Computed elastic constant C11, elastic constant C33 and minimum optical phonon frequency for crystals of space group R-3m that contain bromine

Calculations with PET-MAD-S 1.6+D3(BJ), run in UPET 0.3.1, supply the elastic constant C11, elastic constant C33 and minimum optical phonon frequency of the 6 crystals of space group R-3m that contain bromine in the table. The mean atomic mass does not come from the calculations but follows directly from the formula.

| crystal | C11 (GPa) | C33 (GPa) | min. optical phonon at Γ (cm⁻¹) | mean atomic mass (u) |
|---|---|---|---|---|
| LiAsBr4 | 49 | 75 | -66.7 | 66.91 |
| Li5Br2Cl3 | 66 | 65 | 50.6 | 30.09 |
| CdPtBr6 | 10 | 48 | -33.2 | 98.36 |
| LiBiBr4 | 41 | 53 | 13.1 | 89.26 |
| LiSbBr4 | 43 | 60 | -29.8 | 74.72 |
| LiLaBr4 | 65 | 15 | -153.4 | 77.58 |

On the whole, the mean atomic mass falls as the elastic constant C33 rises: where the elastic constant C33 is higher, the mean atomic mass is mostly lower. One exception involves LiAsBr4 and Li5Br2Cl3. Although LiAsBr4 has the higher elastic constant C33, with 75 GPa against 65 GPa, its mean atomic mass of 66.91 u is higher than that of Li5Br2Cl3, 30.09 u. LiAsBr4 has the highest elastic constant C33 in the table, 75 GPa, and LiLaBr4 the lowest, 15 GPa. The elastic constant C33 drops step by step as one element descends its group: LiAsBr4 75 GPa, LiSbBr4 60 GPa, LiBiBr4 53 GPa. Whenever the table gives a negative phonon frequency, it represents an imaginary one, and the corresponding structure is not stable in this form.